Calculated volume per atom and density of crystals of three elements

For 12 crystals of three elements, the volume per atom and density given in the table were obtained from CHGNet 0.3.0 calculations performed with the chgnet package. The mean atomic mass given in the table follows from the composition alone and does not depend on the calculations.

| crystal | structure | volume per atom (Å³) | mean atomic mass (u) | density (g/cm³) |
|---|---|---|---|---|
| KTaSe3 | cubic perovskite | 27.38 | 91.4 | 5.5 |
| CuRh2Se4 | spinel | 20.09 | 83.6 | 6.9 |
| In2Ni3Bi2 | C2/m | 19.81 | 117.7 | 9.9 |
| HfPdSi | Pnma | 16.27 | 104.3 | 10.6 |
| ZrTiSi4 | Amm2 | 15.60 | 41.9 | 4.5 |
| GaIn3N4 | Cm | 14.90 | 58.8 | 6.6 |
| AlPO4 | P3_221 | 13.93 | 20.3 | 2.4 |
| Si2GeO6 | C2 | 13.83 | 25.0 | 3.0 |
| HfSnO4 | P2_12_12 | 12.42 | 60.2 | 8.0 |
| Si2GeN4 | R3m | 9.10 | 26.4 | 4.8 |
| Li8VO6 | R-3 | 8.49 | 13.5 | 2.6 |
| ZrCoH3 | Cmcm | 8.03 | 30.6 | 6.3 |

A higher mean atomic mass is mostly found in crystals whose volume per atom is also larger. This trend does not hold for every pair, however. Of AlPO4 and ZrCoH3, AlPO4 has the larger volume per atom (13.93 Å³ against 8.03 Å³), yet its mean atomic mass (20.3 u) is lower than that of ZrCoH3 (30.6 u). The volume per atom is largest for KTaSe3 (27.38 Å³) and smallest for ZrCoH3 (8.03 Å³).